The table contains 16 crystals that contain aluminium. For each crystal it shows the volume per atom, maximum zone-centre phonon frequency without LO shift and Debye temperature, calculated with PET-MAD-S 1.6+D3(BJ) in UPET.

| crystal | volume per atom (Å³) | max. phonon at Γ, no LO shift (cm⁻¹) | elastic Debye temperature (K) |
|---|---|---|---|
| Y2Sc3Al2N7 (R3m) | 11.20 | 712.96 | 792.63 |
| YSc2AlN4 (P2/m) | 11.42 | 704.31 | 785.73 |
| LiTiAlPd (F-43m) | 14.14 | 435.23 | 470.61 |
| ZnAlBS4 (I-4) | 18.43 | 646.57 | 433.14 |
| LiZrAlPd (F-43m) | 15.64 | 400.99 | 419.60 |
| Al4As3P (Pmm2) | 21.98 | 420.43 | 413.19 |
| Al2InP2N (P3m1) | 18.37 | 559.37 | 411.08 |
| Al4SbAs2P (Cm) | 23.47 | 413.15 | 372.00 |
| Al4GaAs5 (Imm2) | 22.56 | 376.98 | 368.69 |
| LiHfAlPd (F-43m) | 15.37 | 412.56 | 363.96 |
| AlGa2In3P6 (Cm) | 22.65 | 424.55 | 349.08 |
| AlGa2As3 (Cmc2_1) | 22.52 | 356.89 | 338.91 |
| Al2Ga2InAs5 (R3m) | 23.58 | 381.30 | 318.13 |
| AlGa4Sb3AsP (Cm) | 25.35 | 345.06 | 298.47 |
| Al5Sb4As (I-4) | 27.66 | 333.46 | 294.13 |
| AlGaInSb3 (P3m1) | 30.58 | 318.69 | 229.32 |

Crystals with a larger volume per atom mostly have a lower Debye temperature. This is a tendency, not a strict rule. The tendency does not hold for Al4As3P and LiHfAlPd. For Al4As3P, the volume per atom is 21.98 Å³ and the Debye temperature is 413.19 K. For LiHfAlPd, they are 15.37 Å³ and 363.96 K. So Al4As3P has the larger volume per atom but the higher Debye temperature. A further exception is Al4SbAs2P compared with AlGa2As3. The volume per atom of Al4SbAs2P is larger (23.47 Å³ versus 22.52 Å³), while its Debye temperature is higher (372.00 K versus 338.91 K).